Computed volume per atom, formation energy and density for crystals that contain silicon

The table lists the volume per atom, formation energy and density of 8 crystals that contain silicon, calculated with PBEsol in VASP 6.6.1. Mean atomic masses follow from the composition and are not outputs of the calculations.

```
crystal	structure	mean atomic mass (u)	volume per atom (Å³)	formation energy (eV/atom)	density (g/cm³)
Y2ZrSiO7	Cm	37	14.5	-3.413	4.3
TiSi2O6	C222	22	15.7	-2.925	2.3
ZrSi3O8	Pm	25	14.0	-2.854	3.0
ZrNb2IrSi4	Pm	73	15.2	-0.611	7.9
HfTi3Si4	Pmmm	54	14.9	-0.583	6.1
Pt2SiGe	Pmma	123	15.0	-0.534	13.6
TiW2Si3	Cm	83	14.3	-0.389	9.6
Ru2SiSn	P2_1	87	15.0	-0.288	9.6
```

TiSi2O6 has the largest volume per atom in the table at 15.7 Å³, while ZrSi3O8 has the smallest at 14.0 Å³. Across these crystals, the volume per atom does not follow the mean atomic mass in any evident way.